# Point defects in crystals that contain niobium, maximum gap near the Fermi level and distance to the site's neighbours from calculation

We report calculated maximum gap near the Fermi level and distance to the site's neighbours for 14 point defects in crystals that contain niobium. Calculations used r2SCAN in VASP.

| crystal | crystal structure | defect | max. gap near the Fermi level (eV) | mean distance to neighbours (Å) |
|---|---|---|---|---|
| Ba2ScNbO6 | Fm-3m | Hf-doped, cell of 40 atoms | 3.180 | 2.0686 |
| Li2TaNbO6 | R3 | Zn-doped, cell of 40 atoms | 3.638 | 2.1547 |
| NaNbS2 | P6_3/mmc | Mg-doped, cell of 32 atoms | 0.445 | 2.7037 |
| TaNbAl2O8 | Cm | 4.17% P | 1.571 | 2.3410 |
| NbInO4 | P2/c | Pb-doped, cell of 24 atoms | 1.732 | 2.3056 |
| NbPO5 | P4/nmm | V-doped, cell of 28 atoms | 1.957 | 1.8359 |
| K3NbO8 | I-42m | Na-doped, cell of 48 atoms | 3.308 | 2.6846 |
| Y2TaNbO8 | P2 | 12.5% N | 1.921 | 1.9778 |
| LaNbO4 | I4_1/a | Ca-doped, cell of 24 atoms | 4.604 | 2.4868 |
| KNbO3 | Amm2 | Cl-doped, cell of 40 atoms | 2.001 | 2.4999 |
| Li3NbS4 | P-43m | Se-doped, cell of 32 atoms | 3.050 | 2.5883 |
| NbS2I2 | – | 8.33% Te, sheet | 0.915 | 2.9041 |
| LiNbO3 | R3c | 25% Si | 3.232 | 1.8055 |
| Ta3NbO10 | Cm | 5% N | 1.623 | 1.9499 |

Among the listed crystals, maximum gap near the Fermi level is largest for Ca-doped LaNbO4 (4.604 eV) and smallest for Mg-doped NaNbS2 (0.445 eV). Maximum gap near the Fermi level varies independently of distance to the site's neighbours across the listed crystals, as far as the table shows. Distance to the site's neighbours is almost the same for Ca-doped LaNbO4 and Cl-doped KNbO3 (2.4868 Å, 2.4999 Å), whereas their maximum gap near the Fermi level values are 4.604 eV and 2.001 eV.